Work function, surface energy and density of states near the Fermi level in a set of films that contain antimony

The table lists 12 films that contain antimony with their work function, surface energy and density of states near the Fermi level, calculated with PBEsol in Quantum ESPRESSO.

```
crystal            crystal structure    film  work function (eV)  surface energy (J/m²)  DOS within 0.2 eV of the Fermi level (states/eV per atom)
Rb2SbBr6(111)                  Fm-3m  18.4 Å                5.42                    0.1                                                      0.323
GaSbP6(11-20)                    R3m  18.2 Å                4.86                    0.4                                                      0.211
CrSb(10-10)                NiAs type   6.8 Å                4.85                    1.2                                                      0.562
CoSbS(100)                    Pmn2_1   5.4 Å                4.83                    1.3                                                      0.877
PdSbSe(001)                    P2_13  12.6 Å                4.78                    0.6                                                      0.347
CoNiSbAs(11-20)                 P3m1   5.6 Å                4.72                    1.3                                                      0.625
TaSb2(001)                      C2/m   7.1 Å                4.72                    1.8                                                      0.673
Ag3Sb(100)                      Pmmn   7.2 Å                4.62                    0.7                                                      0.372
Ti2CoCuSb2(11-20)                R3m   6.3 Å                4.36                    1.2                                                      0.770
CaSb2(010)                      Cmcm   4.3 Å                3.94                    0.6                                                      0.842
Zr2GaSb(010)                    Amm2   5.8 Å                3.86                    1.9                                                      0.963
NaFe2Sb2(100)                 I4/mmm   5.2 Å                3.43                    0.9                                                      0.547
```

Among these crystals, Rb2SbBr6(111) has the lowest surface energy, 0.1 J/m², while that of Zr2GaSb(010) is highest, 1.9 J/m². Crystals with a higher surface energy mostly have a higher density of states near the Fermi level as well. The tendency does not hold for CrSb(10-10) and CaSb2(010). Although CrSb(10-10) has the higher surface energy, 1.2 J/m² compared with 0.6 J/m², its density of states near the Fermi level of 0.562 states/eV per atom is lower than the 0.842 states/eV per atom of CaSb2(010).